A table of electron affinity, mean nearest-neighbour distance and minimum direct gap for films that contain selenium

This table shows the electron affinity, mean nearest-neighbour distance and minimum direct gap of 9 films that contain selenium. None of the values is measured: all were calculated in VASP with PBEsol.

```
crystal	crystal structure	film	electron affinity (eV)	mean nearest-neighbour distance (Å)	minimum direct gap (eV)
KSeCN(010)	Pbcm	6.7 Å	1.951	1.73	3.815
Zn5Se4S(100)	I-4m2	7.9 Å	3.766	2.36	1.952
Mg3Hg2SeS4(11-20)	R3m	4.1 Å	3.762	2.41	2.062
Mg3HgSe2S2(11-20)	P3m1	8.3 Å	4.051	2.46	2.003
In2SeS(100)	Pmn2_1	8.1 Å	4.533	2.60	1.166
BaAg2SnSe4(010)	I222	7.4 Å	4.034	2.62	1.319
Sc2Sb2Te5Se(010)	Cm	4.0 Å	4.109	2.71	0.923
Cd2Pb3Te4Se(11-20)	R-3m	6.6 Å	4.393	2.86	0.309
CsHgSe(001)	–	7 Å, Cs at the surface	1.467	2.96	1.182
```

The minimum direct gap and the mean nearest-neighbour distance tend to move in opposite directions: where the minimum direct gap is larger, the mean nearest-neighbour distance is mostly smaller. An exception is CsHgSe(001). Its minimum direct gap (1.182 eV) is larger than that of Sc2Sb2Te5Se(010) (0.923 eV), while its mean nearest-neighbour distance (2.96 Å) is larger than that of Sc2Sb2Te5Se(010) (2.71 Å). Among the crystals in the table, KSeCN(010) has the largest minimum direct gap (3.815 eV), and Cd2Pb3Te4Se(11-20) has the smallest minimum direct gap (0.309 eV).